# Calculated Poisson's ratio, volume per atom and formation energy of crystals that contain aluminium

Listed below are 9 crystals that contain aluminium with their Poisson's ratio, volume per atom and formation energy, as obtained from SevenNet-l3i5 calculations in SevenNet 0.13.0.

```
crystal	structure	Poisson's ratio	volume per atom (Å³)	formation energy (eV/atom)
AlIn4Sb5	Cm	0.35	35.20	-0.126
AlIn5Sb2As4	Pmm2	0.32	30.73	-0.223
LaYAl6	P-6m2	0.38	21.05	-0.452
Ti2AlCu	Pmmm	0.36	15.13	-0.259
Al3NiPtRh	P4mm	0.42	13.54	-0.915
AlInCu2O4	C2/m	0.34	12.18	-1.560
AlGaIn2O6	P-6m2	0.31	11.63	-1.994
Al4GaInN6	Cm	0.27	11.62	-0.994
ZnAl4SnO8	C2/m	0.33	10.89	-2.200
```

- A higher formation energy mostly goes with a larger volume per atom in this set.
- An exception is Ti2AlCu: its formation energy is higher than that of LaYAl6 (-0.259 eV/atom against -0.452 eV/atom), but its volume per atom is smaller (15.13 Å³ against 21.05 Å³).
- ZnAl4SnO8 has the lowest formation energy in the table, at -2.200 eV/atom. The highest formation energy, -0.126 eV/atom, is found for AlIn4Sb5.

Calculations of this kind do not show whether all of these crystals can be made. Some exist only on paper.